The table lists maximum zone-centre phonon frequency without LO shift, volume per atom and minimum optical phonon frequency for 12 crystals of space group P-3m1, all calculated at the r2SCAN level with VASP 6.6.1.

```
crystal     max. phonon at Γ, no LO shift (cm⁻¹)  volume per atom (Å³)  min. optical phonon at Γ (cm⁻¹)
Sc2Ga3InN6                                 680.8                10.633                             80.6
MgCd2O3                                    522.2                11.878                             98.0
GaInCu2O4                                  742.1                12.350                             32.5
Zr2CN                                      682.0                12.599                            182.6
Mg2CdN2                                    513.2                12.626                            102.6
Al3Co2                                     396.3                13.316                            207.7
SrMg2N2                                    513.7                14.331                            140.3
Zr2SN2                                     589.7                14.605                            163.3
Cu3Pt2                                     252.4                15.035                             95.9
La2SO2                                     408.1                19.801                            103.2
Y2S3                                       309.1                23.491                             91.3
Pb3Se2S                                    202.4                28.512                             32.6
```

- The maximum zone-centre phonon frequency without LO shift mostly runs against the volume per atom here, with some exceptions.
- Not every pair fits. Zr2SN2 has 14.605 Å³ for the volume per atom and Mg2CdN2 has 12.626 Å³, but the maximum zone-centre phonon frequency without LO shift of Zr2SN2 (589.7 cm⁻¹) is higher than that of Mg2CdN2 (513.2 cm⁻¹).
- At 28.512 Å³, the volume per atom of Pb3Se2S is the largest in the set, while Sc2Ga3InN6 sits at the bottom with 10.633 Å³.
- Splitting the table, the 4 crystals that contain sulfur give a mean volume per atom of 21.602 Å³, and the remaining ones 12.846 Å³.